Summary of computed shear modulus, minimum optical phonon frequency, elastic constant C33 and volume per atom for crystals of space group R3m that contain arsenic

Listed below are the shear modulus, minimum optical phonon frequency, elastic constant C33 and volume per atom of 10 crystals of space group R3m that contain arsenic, each computed at the PET-OMAD-S level with UPET 0.3.1.

```
crystal      shear modulus (GPa)  min. optical phonon at Γ (cm⁻¹)  C33 (GPa)  volume per atom (Å³)
In5As3N2                      25                            27.42      138.6                 22.72
In3B4Sb4As3                   24                            17.00      138.4                 21.80
AlGa3InAs5                    33                            35.65      123.0                 23.86
Al3In2As5                     30                            32.52      118.6                 24.95
Al3GaSb2As2                   30                            42.96      110.3                 25.93
Ga2In5SbAs6                   25                            23.74      101.1                 27.54
RbLaAsCl                      16                            67.86       50.2                 32.52
KLaAsCl                       13                            80.62       39.5                 30.99
CsLaAsCl                      13                            48.31       36.0                 34.31
BaSrAsI                       14                            54.12       35.4                 37.44
```

- Crystals with a higher minimum optical phonon frequency generally had a larger volume per atom, although the trend was not strict.
- The trend was broken by AlGa3InAs5 and Ga2In5SbAs6: although the minimum optical phonon frequency was higher for AlGa3InAs5 (35.65 cm⁻¹) than for Ga2In5SbAs6 (23.74 cm⁻¹), the volume per atom of AlGa3InAs5 was smaller, at 23.86 Å³ against 27.54 Å³.
- The highest minimum optical phonon frequency in the set belonged to KLaAsCl, at 80.62 cm⁻¹, while In3B4Sb4As3 had the lowest minimum optical phonon frequency, at 17.00 cm⁻¹.
- Replacing one element by the next one down its group lowered the minimum optical phonon frequency at every step: KLaAsCl 80.62 cm⁻¹, RbLaAsCl 67.86 cm⁻¹, CsLaAsCl 48.31 cm⁻¹.
- For the 3 crystals that contain lanthanum, the minimum optical phonon frequency averaged 65.60 cm⁻¹. The other crystals averaged 33.34 cm⁻¹.